## Summary of density, density of states near the Fermi level, c-axis Drude plasma energy and formation energy in crystals of three elements

Below are 10 crystals of three elements with their density, density of states near the Fermi level, c-axis Drude plasma energy and formation energy, all computed at the PBEsol level using VASP 6.6.1.

| crystal | structure | density (g/cm³) | DOS within 0.2 eV of the Fermi level (states/eV per atom) | c-axis Drude plasma energy (eV) | formation energy (eV/atom) |
|---|---|---|---|---|---|
| RuMoN | P4/nmm | 10.03 | 0.85 | 2.57 | 0.23 |
| Nb3AlRu2 | P4/mmm | 8.83 | 0.78 | 2.58 | -0.20 |
| Ti3MoSi2 | P-3m1 | 5.65 | 0.74 | 3.93 | -0.63 |
| Hf2Al3Ni | R-3m | 8.65 | 0.89 | 4.05 | -0.54 |
| Al3Cu2Pt | P4/mmm | 8.27 | 0.27 | 4.51 | -0.46 |
| CaRu2P2 | I4/mmm | 6.45 | 0.29 | 4.84 | -0.97 |
| CoAuSn4 | P4/mmm | 9.27 | 0.47 | 5.15 | -0.13 |
| Ta3VN2 | P3m1 | 13.71 | 0.45 | 5.49 | -0.95 |
| NiPtGe3 | P3m1 | 9.74 | 0.48 | 5.97 | -0.18 |
| ZrSiC2 | P4/mmm | 5.34 | 0.21 | 6.09 | 0.20 |

The highest c-axis Drude plasma energy in the table belongs to ZrSiC2 (6.09 eV), the lowest to RuMoN (2.57 eV). As the density of states near the Fermi level rises, the c-axis Drude plasma energy mostly drops, though not in every case.

Despite a density of states near the Fermi level of 0.48 states/eV per atom, higher than the 0.27 states/eV per atom of Al3Cu2Pt, NiPtGe3 has a c-axis Drude plasma energy of 5.97 eV, which is higher than the 4.51 eV of Al3Cu2Pt. For the 3 crystals that contain ruthenium, the mean c-axis Drude plasma energy is 3.33 eV, compared with 5.03 eV for all other entries.